### Crystals that contain oxygen: calculated net spin moments per atom

The net spin moments per atom in this table belong to 8 crystals that contain oxygen and result from calculations with OFR2 in VASP. The structures come from an earlier relaxation with r2SCAN, not with the method used here. You do not need a calculation for the mean atomic mass, since the formula already gives it.

| crystal | net moment per atom (μB) | mean atomic mass (u) |
|---|---|---|
| BaMn3O4 (Cmmm) | 1.38 | 45.77 |
| Sr2MnO3 (Immm) | 0.56 | 46.36 |
| Sr4MnCuO6 (C2/m) | 0.33 | 47.08 |
| ZnCuO2 (P4/nmm) | 0.25 | 40.23 |
| SrCuO2 (Cmcm) | 0.17 | 45.79 |
| Sr2VO4 (I4/mmm) | 0.13 | 41.45 |
| Ca2LiRuO6 (I4/m) | 0.10 | 28.42 |
| Cu3BiO4 (I-42m) | 0.07 | 57.95 |

- The net spin moment per atom is largest for BaMn3O4, at 1.38 μB, and smallest for Cu3BiO4, at 0.07 μB.
- In this table the net spin moment per atom does not follow the mean atomic mass in any clear way.
- BaMn3O4 and SrCuO2 have nearly the same mean atomic mass (45.77 u and 45.79 u) but clearly different net spin moments per atom: 1.38 μB and 0.17 μB.